The net spin moments per atom of 12 crystals that contain tungsten are listed below. They were computed with VASP, using HSE06. All structures had first been relaxed with PBE. The mean atomic mass in the table was not calculated. It is taken from the formula.

```
crystal     structure  net moment per atom (μB)  mean atomic mass (u)
TiV2WO8            Pm                     0.250                  38.5
Co2WMoO8           P2                     0.500                  43.8
CoNi2WO6           R3                     0.300                  45.6
VWO4             Cmmm                     0.357                  49.8
MnWO4            Cmmm                     0.785                  50.5
CuWO4             P-1                     0.167                  51.9
Ti2WMoC2N2         Pm                     0.250                  53.4
Nb2CrWN4        P-3m1                     0.135                  59.7
TiWCN            P3m1                     0.250                  64.4
IrWO5            Amm2                     0.158                  65.2
AlFe2W        Heusler                     0.243                  80.6
AlFe2W         I4/mmm                     0.000                  80.6
```

Most crystals with a larger net spin moment per atom have a lower mean atomic mass. The rule is not strict. The tendency fails for MnWO4 and TiV2WO8. Of the two, MnWO4 has the larger net spin moment per atom, with 0.785 μB against 0.250 μB. But the mean atomic mass of MnWO4 is higher: 50.5 u against 38.5 u.